Computed minimum optical phonon frequency, elastic constant C44 and elastic constant C11 of crystals of two elements

Here we look at 11 crystals of two elements. For each one the table gives minimum optical phonon frequency, elastic constant C44 and elastic constant C11, calculated with PET-MAD-S 1.6 using UPET 0.3.1.

```
crystal   structure  min. optical phonon at Γ (cm⁻¹)  C44 (GPa)  C11 (GPa)
Hg3As2        Pn-3m                           -49.21        8.4      56.52
Hg3Bi2        Pn-3m                           -25.27        2.1      39.96
SiGe9           R3m                            43.85       34.0     119.60
Hf7Nb2        P-6m2                            54.00       38.6     198.61
ZrAg5        P4/mmm                            62.07       55.3     112.40
Al3Te4        Fd-3m                            63.58       32.2      72.40
NbCu       I4_1/amd                            74.31       35.3     172.38
TaRu3    Cu3Au type                           114.01      145.7     280.53
Ga2O3          R-3c                           157.68       82.2     395.85
MoSi2        P6_222                           195.20      139.9     348.83
Al2O3          R-3c                           302.63      141.2     473.98
```

On the whole, a higher elastic constant C11 goes with a higher minimum optical phonon frequency in this table. A few crystals may not follow this. The tendency does not hold everywhere. Take SiGe9 and Al3Te4. The elastic constant C11 of SiGe9 is 119.60 GPa and that of Al3Te4 is 72.40 GPa, so SiGe9 has the higher elastic constant C11. Even so, the minimum optical phonon frequency of SiGe9 is lower than that of Al3Te4, 43.85 cm⁻¹ compared with 63.58 cm⁻¹.

In this table, a negative phonon frequency stands for an imaginary one. An imaginary frequency means the structure is not stable in this form.